# Reading a table of crystals of space group P-3m1: Poisson's ratio, mean nearest-neighbour distance, elastic constant C33 and bulk modulus

For this exercise we take 7 crystals of space group P-3m1 and tabulate their Poisson's ratio, mean nearest-neighbour distance, elastic constant C33 and bulk modulus. Every value was calculated with PET-OMAD-S, using UPET 0.3.1.

| crystal | Poisson's ratio | mean nearest-neighbour distance (Å) | C33 (GPa) | bulk modulus (GPa) |
|---|---|---|---|---|
| CaPb2Bi2 | 0.42 | 3.23 | 44.9 | 33.7 |
| Y3Mg2Zn | 0.28 | 3.15 | 101.3 | 46.0 |
| CaAl2Ga2 | 0.34 | 2.68 | 57.8 | 47.4 |
| Cu5PdSn6 | 0.33 | 2.60 | 149.1 | 88.4 |
| NbSnC2 | 0.30 | 2.12 | 146.7 | 135.8 |
| W2TeO9 | 0.26 | 1.90 | 303.3 | 217.0 |
| Ti3Mo3C2O4 | 0.33 | 2.16 | 413.2 | 256.8 |

As a general tendency, where the elastic constant C33 is higher, the bulk modulus is higher too. Compare Y3Mg2Zn with CaAl2Ga2. The elastic constant C33 of Y3Mg2Zn is higher (101.3 GPa against 57.8 GPa), while its bulk modulus is lower (46.0 GPa against 47.4 GPa).